# Computed minimum direct gap, mean nearest-neighbour distance and density for a set of crystals that contain arsenic

We calculate the minimum direct gap, mean nearest-neighbour distance and density of 14 crystals that contain arsenic with PBEsol+D3(BJ), using SIESTA, and collect the results in the table below. The formula alone fixes the mean atomic mass, so this column does not come from the calculations.

| crystal | structure | minimum direct gap (eV) | mean atomic mass (u) | mean nearest-neighbour distance (Å) | density (g/cm³) |
|---|---|---|---|---|---|
| BAs | zinc blende | 3.35 | 42.87 | 2.0673 | 5.2 |
| Al4GaAs3P2 | I-4m2 | 1.46 | 46.44 | 2.4077 | 3.6 |
| Al5As2P3 | I-4m2 | 1.40 | 37.77 | 2.3900 | 3.0 |
| Ga5As2P3 | I-4m2 | 1.29 | 59.14 | 2.3808 | 4.7 |
| Al3Ga2As5 | I-4m2 | 1.26 | 59.50 | 2.4496 | 4.4 |
| Ga3As2P | Imm2 | 1.06 | 65.00 | 2.3826 | 5.0 |
| Ga2AsP | P3m1 | 0.98 | 61.34 | 2.3749 | 4.8 |
| LiZnAs | half-Heusler | 0.94 | 49.08 | 2.5135 | 5.0 |
| Al4GaSb2As3 | I-4m2 | 0.73 | 64.59 | 2.5159 | 4.3 |
| AlIn4SbAs5P | Cm | 0.65 | 84.47 | 2.5429 | 5.2 |
| In5As2P3 | I-4m2 | 0.34 | 81.69 | 2.5668 | 5.2 |
| AlGa6Sb2As5 | Cm | 0.34 | 75.96 | 2.4711 | 5.2 |
| AlIn2As3 | P3m1 | 0.34 | 80.23 | 2.5339 | 5.1 |
| Ga4Sb2AsP | Pm | 0.26 | 78.54 | 2.4469 | 5.3 |

The mean nearest-neighbour distance and the minimum direct gap mostly move in opposite directions: where the mean nearest-neighbour distance is larger, the minimum direct gap is usually smaller. Compare Al4GaAs3P2 and Ga2AsP: the mean nearest-neighbour distance is 2.4077 Å for Al4GaAs3P2 and 2.3749 Å for Ga2AsP, while the minimum direct gap is 1.46 eV and 0.98 eV. So Al4GaAs3P2 has the larger mean nearest-neighbour distance but a larger minimum direct gap. Down one group, the mean nearest-neighbour distance follows no steady trend: Al5As2P3 2.3900 Å, Ga5As2P3 2.3808 Å, In5As2P3 2.5668 Å. The mean nearest-neighbour distance is largest for In5As2P3, at 2.5668 Å, and smallest for BAs, at 2.0673 Å.